### Fermi velocity, lattice parameter a, density and density of states near the Fermi level across crystals with the Heusler structure

The table below lists Fermi velocity, lattice parameter a, density and density of states near the Fermi level for 9 crystals with the Heusler structure. All values were calculated with OFR2 in VASP 6.6.1.

```
crystal,mean Fermi velocity (×10⁵ m/s),a (Å),density (g/cm³),DOS within 0.2 eV of the Fermi level (states/eV per atom)
MnAu2Sn,8.79,6.618,13.008,0.284
MnAg2Sn,7.89,6.591,9.034,0.293
MnPd2Sn,7.23,6.340,10.073,0.419
LuPd2Sn,5.81,6.627,11.557,0.431
MnCo2Sn,5.29,5.908,9.389,0.340
ScPd2Sn,5.12,6.506,9.080,0.467
MnCo2Pb,5.09,6.016,11.594,0.405
TiPd2Sn,3.60,6.389,9.664,0.604
MnInCo2,2.18,5.898,9.313,0.850
```

LuPd2Sn comes out with the largest lattice parameter a, 6.627 Å. At the other end is MnInCo2, with 5.898 Å. Crystals with a higher Fermi velocity mostly have a larger lattice parameter a as well. It is a tendency, not a strict rule. Against this, MnCo2Sn has a higher Fermi velocity than TiPd2Sn (5.29 ×10⁵ m/s against 3.60 ×10⁵ m/s). Its lattice parameter a, 5.908 Å, is smaller than that of TiPd2Sn, 6.389 Å. Averaged over the 3 crystals that contain cobalt, the lattice parameter a is 5.941 Å. For the rest it is 6.512 Å.